### Computed volume per atom and shear modulus for a set of crystals that contain palladium

The table lists the volume per atom and shear modulus of 16 crystals that contain palladium, calculated with MACE-MPA-0 in MACE 0.3.16.

```
crystal,structure,volume per atom (Å³),shear modulus (GPa)
TiPd3,Cu3Au type,15.13,96
Co2NiPdGe4,Pm,14.07,59
FePdPt2,Pmmm,14.90,92
ScCoPd,Imma,15.65,44
TiNi2PdGe4,Pm,15.31,32
Fe2Ni4PdPt,Pm,12.49,91
Pd4SiGe,C2/m,15.16,38
V6PdPt,P4/mmm,13.82,59
Fe2CoNi4Pd,P4/mmm,11.85,90
PdPt5Si5Ge,Pmm2,14.68,65
Ni3Pd2PtSi3,Pm,13.11,46
MnFePdSi,F-43m,12.67,49
Pd5Sn,R32,16.21,37
NiPd3Ge4,Cc,15.82,40
AgPd2Sn,Heusler,17.26,19
Ti3PdSi4,Pm,14.76,46
```

On the whole, the shear modulus tends to be lower where the volume per atom is larger. Compare TiPd3 and MnFePdSi: the volume per atom is larger for TiPd3 (15.13 Å³ as opposed to 12.67 Å³), yet the shear modulus of TiPd3 is higher, at 96 GPa against 49 GPa. Splitting the table, the 4 crystals that contain iron give a mean volume per atom of 12.98 Å³, while the others give 15.08 Å³. The volume per atom of Fe2Ni4PdPt, 12.49 Å³, is close to that of MnFePdSi, 12.67 Å³. Their shear modulus, however, is quite different, at 91 GPa and 49 GPa. The volume per atom is largest for AgPd2Sn, at 17.26 Å³, and smallest for Fe2CoNi4Pd, at 11.85 Å³.